We run VASP 6.6.1 with PBEsol on 9 crystals that contain tin and report their calculated refractive index, minimum optical phonon frequency, effective electron mass and minimum direct gap in the table.

\begin{tabular}{lrrrrr}
\hline
crystal & structure & long-wavelength refractive index & min. optical phonon at Γ (cm⁻¹) & electron mass (mₑ) & minimum direct gap (eV) \\
\hline
HfSnO3 & P4mm & 2.532 & -116.2 & 0.323 & 1.994 \\
SnSiO4 & Pmmm & 2.021 & -191.8 & 0.261 & 1.714 \\
SnSiO4 & Pmn2\_1 & 2.018 & 124.9 & 0.294 & 1.978 \\
HfSiSn2O8 & Cmmm & 2.098 & 72.7 & 0.295 & 2.172 \\
Mg2GeSnO6 & C2/m & 2.020 & 75.1 & 0.258 & 2.322 \\
ZrHf2SnO8 & I-42m & 2.284 & 52.2 & 0.861 & 3.774 \\
Ca2TiSnO6 & I4/m & 2.232 & -145.8 & 0.713 & 3.153 \\
Tl2SnCl6 & Fm-3m & 2.014 & -26.7 & 0.415 & 2.297 \\
Si5SnN8 & I-4 & 2.252 & 146.0 & 0.389 & 3.419 \\
\hline
\end{tabular}

- At 0.861 mₑ, the effective electron mass of ZrHf2SnO8 exceeds that of every other crystal here, and at 0.258 mₑ, the effective electron mass of Mg2GeSnO6 falls below all the rest.
- Crystals with a larger minimum direct gap mostly have a larger effective electron mass as well.
- An exception is Mg2GeSnO6, whose minimum direct gap of 2.322 eV is larger than that of HfSnO3 (1.994 eV), while its effective electron mass, 0.258 mₑ, is smaller than that of HfSnO3, 0.323 mₑ.
- Averaged over the 4 crystals that contain silicon, the effective electron mass comes to 0.310 mₑ, against 0.514 mₑ for the rest.

The phonon table uses negative numbers for imaginary frequencies. Each of these signals that the structure, as given, is not stable in this form.